For 6 crystals that contain palladium we calculated the product of resistivity and mean free path, Drude plasma energy and density of states near the Fermi level with PBEsol in FLEUR, and the table collects the results. The crystal structures were relaxed beforehand with r2SCAN, and these calculations start from those structures. The column with the mean atomic mass needs no calculation at all. You can read it off the formula.

```
crystal           resistivity × mean free path (×10⁻¹⁶ Ω m²)  Drude plasma energy (eV)  mean atomic mass (u)  DOS within 0.2 eV of the Fermi level (states/eV per atom)
InAu2PdSb (P3m1)                                       12.56                     5.703                   147                                                        0.4
CuPd (CsCl type)                                        8.80                     5.914                    85                                                        1.0
LiPd (CsCl type)                                        9.19                     7.041                    57                                                        0.4
PdPt (P4/mmm)                                           4.09                     7.654                   151                                                        1.9
AlPd (CsCl type)                                        8.01                     8.091                    67                                                        0.3
AgPd (WC type)                                          9.09                     6.226                   107                                                        0.5
```

As a rough pattern, crystals with a higher Drude plasma energy tend to have a smaller product of resistivity and mean free path, though not every pair follows it. Not every pair fits. For LiPd the Drude plasma energy is 7.041 eV and for CuPd it is 5.914 eV, so LiPd is ahead there. Its product of resistivity and mean free path, however, is larger: 9.19 ×10⁻¹⁶ Ω m² for LiPd, 8.80 ×10⁻¹⁶ Ω m² for CuPd.